Results for crystals of space group Cm: band gaps

For 7 crystals of space group Cm, the band gaps were calculated with PBE using GPAW 26.7.0. The results are given in the table below. All crystal structures had been relaxed with rev-vdW-DF2 before these calculations. The mean atomic mass was not calculated but followed directly from the formula of each crystal.

<table>
<tr><th>crystal</th><th>band gap (eV)</th><th>mean atomic mass (u)</th></tr>
<tr><td>GeSn3O4</td><td>1.33</td><td>62</td></tr>
<tr><td>Si2PbS</td><td>0.00</td><td>74</td></tr>
<tr><td>WMo3O12</td><td>1.52</td><td>41</td></tr>
<tr><td>ZnSn7Se8</td><td>0.30</td><td>96</td></tr>
<tr><td>InB5As2N4</td><td>0.00</td><td>31</td></tr>
<tr><td>ZnSn3O4</td><td>1.14</td><td>61</td></tr>
<tr><td>Cu3GeO4</td><td>0.00</td><td>41</td></tr>
</table>

Within this table, the mean atomic mass could not be predicted from the band gap. Averaged over the 4 crystals that contain oxygen, the band gap was 1.00 eV, whereas the average over the rest was 0.10 eV.